Here we compare 8 point defects in crystals that contain aluminium. For each one the table gives the change in volume per atom and density of states near the Fermi level. The values come from LDA calculations in CP2K 2026.2.

```json
[
  {"crystal": "ScAlInAs3", "crystal structure": "P3m1", "defect": "8.33% C", "change in volume (%)": -3.63, "DOS within 0.4 eV of the Fermi level (states/eV per atom)": 0.3},
  {"crystal": "NaAlSi", "crystal structure": "P4/nmm", "defect": "25% Mg", "change in volume (%)": -3.32, "DOS within 0.4 eV of the Fermi level (states/eV per atom)": 0.2},
  {"crystal": "Al10CoMo", "crystal structure": "R-3", "defect": "10% Zn", "change in volume (%)": -1.24, "DOS within 0.4 eV of the Fermi level (states/eV per atom)": 0.3},
  {"crystal": "YAl2", "crystal structure": "cubic Laves", "defect": "Si-doped, cell of 24 atoms", "change in volume (%)": -0.99, "DOS within 0.4 eV of the Fermi level (states/eV per atom)": 0.5},
  {"crystal": "ScAl3", "crystal structure": "P4/mmm", "defect": "4.17% Ge, −1.5% biaxial strain in the (001) plane", "change in volume (%)": 0.22, "DOS within 0.4 eV of the Fermi level (states/eV per atom)": 0.3},
  {"crystal": "Al2CS", "crystal structure": "R3m", "defect": "14.3% P", "change in volume (%)": 0.31, "DOS within 0.4 eV of the Fermi level (states/eV per atom)": 0.2},
  {"crystal": "Al2InPN2", "crystal structure": "P3m1", "defect": "Ge-doped, cell of 24 atoms", "change in volume (%)": 4.90, "DOS within 0.4 eV of the Fermi level (states/eV per atom)": 0.2},
  {"crystal": "Al2CoNi4Si3", "crystal structure": "Amm2", "defect": "25% Ag", "change in volume (%)": 13.80, "DOS within 0.4 eV of the Fermi level (states/eV per atom)": 0.5}
]
```

ScAlInAs3 with 8.33% C shows the smallest change in volume per atom, -3.63 %. Al2CoNi4Si3 with 25% Ag shows the largest, 13.80 %. We find no clear link between the density of states near the Fermi level and the change in volume per atom in these crystals.